**The formation energy and lattice parameter a of crystals of space group Pmm2 that contain nitrogen, calculated**

This table holds formation energy and lattice parameter a of 10 crystals of space group Pmm2 that contain nitrogen, all worked out by calculation in CP2K 2026.2 with PBEsol.

| crystal | formation energy (eV/atom) | a (Å) |
|---|---|---|
| TaMoCN | -0.760 | 2.84 |
| HfVMo2N4 | -1.072 | 2.91 |
| TaWCN | -0.753 | 2.84 |
| AlGaInN3 | -0.681 | 3.27 |
| ScInN2 | -0.961 | 3.25 |
| ScAlN2 | -1.688 | 3.02 |
| Sc3AlIn2N6 | -1.156 | 3.17 |
| CrMoN2 | -0.632 | 2.72 |
| NbVN2 | -1.378 | 2.75 |
| TiVN2 | -1.526 | 2.65 |

Knowing the formation energy of a crystal in this table says little about its lattice parameter a. Of the crystals listed, AlGaInN3 has the largest lattice parameter a (3.27 Å). The smallest belongs to TiVN2 (2.65 Å).